**Survey of crystals of space group I-4m2 that contain oxygen: band gaps**

Calculations with LDA in VASP give the band gaps of the 12 crystals of space group I-4m2 that contain oxygen listed below. The crystal structures had been relaxed with PBE before these calculations. No calculation enters the mean atomic mass, which is fixed by the formula of each crystal. With LDA, calculated band gaps tend to fall below the measured values.

\begin{tabular}{lrr}
\hline
crystal & band gap (eV) & mean atomic mass (u) \\
\hline
LuNbSi2O8 & 2.65 & 38 \\
TaSi2BiO8 & 1.63 & 48 \\
HfTiSi2O8 & 2.42 & 34 \\
LuTaSi2O8 & 3.37 & 45 \\
TiVO4 & 0.00 & 27 \\
TiIrO4 & 0.00 & 51 \\
HfSi2GeO8 & 1.23 & 36 \\
La2Ti3ZnO10 & 1.99 & 40 \\
ZrHfSi2O8 & 4.61 & 38 \\
HfSi2SnO8 & 2.52 & 40 \\
W4BO & 0.00 & 127 \\
TiNbO4 & 0.00 & 34 \\
\hline
\end{tabular}

A mean band gap of 2.63 eV holds for the 7 crystals that contain silicon, against 0.40 eV for the rest. Knowing the band gap of a crystal here says little about its mean atomic mass.